### Computed volume per atom and electronic permittivity across crystals that contain chlorine

The volume per atom and electronic permittivity of 11 crystals that contain chlorine were computed in the unnamed code at the r2SCAN+D3(BJ)-ATM level and are listed here.

```
crystal	structure	volume per atom (Å³)	electronic relative permittivity
LaBr2Cl	Pm	29.5	4.0
LaCl3	P6_3/m	26.5	3.6
ZnCl2	R-3m	21.2	3.3
CdCl2	R-3m	25.0	3.2
AlCl3	C2/m	22.4	2.9
MgCl2	R-3m	22.3	2.7
CaCl2	R-3m	27.5	2.7
K2BrClO6	R3m	16.2	2.6
Li2ClF	P4/mmm	12.6	2.5
NaCl	rock salt	21.6	2.4
KClO3	R3m	15.8	2.4
```

Where the volume per atom is larger, the electronic permittivity is usually higher too. CaCl2 and ZnCl2 run against this tendency: CaCl2 has the larger volume per atom (27.5 Å³ against 21.2 Å³), yet its electronic permittivity is lower, 2.7 against 3.3. ZnCl2 and NaCl match closely in volume per atom (21.2 Å³, 21.6 Å³) yet not in electronic permittivity (3.3, 2.4).